For 9 crystals that contain oxygen, the densities were calculated with SevenNet-l3i5 in SevenNet 0.13.0 and are given in the table. Values of the mean atomic mass derive from the formula rather than from the calculations.

| crystal | mean atomic mass (u) | density (g/cm³) |
|---|---|---|
| Lu3GaO6 (R-3) | 69 | 8.878 |
| KCeIrO4 (I4mm) | 62 | 7.370 |
| Ba2TiPbO6 (Fm-3m) | 63 | 7.050 |
| CaHfCuO4 (I4mm) | 49 | 6.979 |
| La2TiFeO6 (P4/mmm) | 48 | 6.338 |
| SiSn3O8 (Cmmm) | 43 | 6.240 |
| HfTi2SiO8 (P2/m) | 36 | 5.672 |
| ZrGe2SnO6 (Amm2) | 45 | 5.218 |
| Li2NbAsO6 (R3) | 28 | 4.272 |

Among the crystals listed, the density is highest for Lu3GaO6 at 8.878 g/cm³ and lowest for Li2NbAsO6 at 4.272 g/cm³. A tendency is seen for the mean atomic mass to be higher in crystals whose density is higher. KCeIrO4 does not follow this tendency. Compared with Ba2TiPbO6, it has the higher density (7.370 g/cm³ against 7.050 g/cm³), but the lower mean atomic mass (62 u against 63 u). The atoms of Ba2TiPbO6 occupy more volume than those of KCeIrO4 (14.74 Å³ against 14.01 Å³). This is why Ba2TiPbO6 is the less dense crystal, even though its atoms are heavier.